Volume per atom, elastic constant C33, elastic constant C11 and elastic constant C12 across crystals that contain selenium

This entry collects the volume per atom, elastic constant C33, elastic constant C11 and elastic constant C12 of 10 crystals that contain selenium. All values come from PBE+D3(BJ) calculations run in the unnamed plane-wave code.

| crystal | structure | volume per atom (Å³) | C33 (GPa) | C11 (GPa) | C12 (GPa) |
|---|---|---|---|---|---|
| CdSe | P4/nmm | 24.244 | 28.04 | 57.8 | 47 |
| Ge2Se3S | P3m1 | 21.573 | 33.46 | 117.8 | 45 |
| YNbSe4 | P-6m2 | 23.873 | 41.82 | 55.5 | 69 |
| TaMoSe4 | P-6m2 | 20.323 | 48.55 | 173.4 | 53 |
| ScNbSe4 | P-6m2 | 22.260 | 48.64 | 67.7 | 78 |
| W2Mo2TeSe7 | P3m1 | 20.302 | 67.18 | 186.8 | 37 |
| SnTeSe | P3m1 | 27.084 | 67.83 | 80.1 | 40 |
| ReSeS | P3m1 | 17.775 | 70.16 | 128.5 | 2 |
| Nb2Te3Se | P3m1 | 24.506 | 73.89 | 95.8 | 40 |
| Sc2TeSe | P3m1 | 23.856 | 79.85 | 98.5 | 23 |

No crystal here exceeds Sc2TeSe in elastic constant C33, and none falls below CdSe, whose value of 28.04 GPa compares with 79.85 GPa for Sc2TeSe. There is a broad tendency for the elastic constant C33 to move opposite to the elastic constant C12, so that a higher elastic constant C12 mostly comes with a lower elastic constant C33. Compare ScNbSe4 with CdSe. The former has the higher elastic constant C12, 78 GPa against 47 GPa, but its elastic constant C33 is higher, 48.64 GPa against 28.04 GPa. TaMoSe4 is also an exception when set beside Ge2Se3S, because its elastic constant C12 of 53 GPa is higher than the 45 GPa of Ge2Se3S while its elastic constant C33 of 48.55 GPa is higher than the 33.46 GPa of Ge2Se3S.